**Computed density and volume per atom of crystals that contain molybdenum**

We calculated the density and volume per atom of 15 crystals that contain molybdenum with LDA, using Quantum ESPRESSO, and collected the results in the table below. We list the mean atomic mass for reference. It is taken from the formula rather than computed.

```
crystal     structure  density (g/cm³)  mean atomic mass (u)  volume per atom (Å³)
RuMo            P-3m1            11.57                 98.51                 14.14
WMo              Cmmm            15.26                139.90                 15.23
Pt5Mo              Cm            20.13                178.56                 14.73
ZrMoN2         P4/mmm             8.41                 53.80                 10.62
NbMo        CsCl type             9.82                 94.43                 15.97
MoSiC2           P3m1             5.52                 37.01                 11.14
TiMoCN         P4/mmm             7.36                 42.46                  9.58
Mo3Ge           Pm-3n            10.33                 90.12                 14.49
MoTeS           P-3m1             6.94                 85.20                 20.38
MoC           WC type             8.94                 53.98                 10.03
VMo         CsCl type             8.93                 73.45                 13.66
W2MoGe6          C222            11.38                 99.93                 14.59
MoC       zinc blende             7.28                 53.98                 12.32
CrWMo6N8           Pm            10.16                 57.72                  9.43
TaMo5N6          C2/m            10.57                 62.06                  9.75
```

For the volume per atom, the range runs from 9.43 Å³ for CrWMo6N8 up to 20.38 Å³ for MoTeS. Crystals with a higher mean atomic mass tend to have a larger volume per atom as well, though not in every case. One exception is CrWMo6N8 compared with MoSiC2: CrWMo6N8 has the higher mean atomic mass of the two (57.72 u against 37.01 u), yet its volume per atom is smaller (9.43 Å³ against 11.14 Å³). W2MoGe6 is another exception: its mean atomic mass is higher than that of MoTeS (99.93 u against 85.20 u), yet its volume per atom is smaller (14.59 Å³ against 20.38 Å³). On average, the volume per atom is 9.84 Å³ for the 4 crystals that contain nitrogen and 14.24 Å³ for all others. Volumes from LDA tend to come out a little smaller than measured ones, which makes the densities a little too high.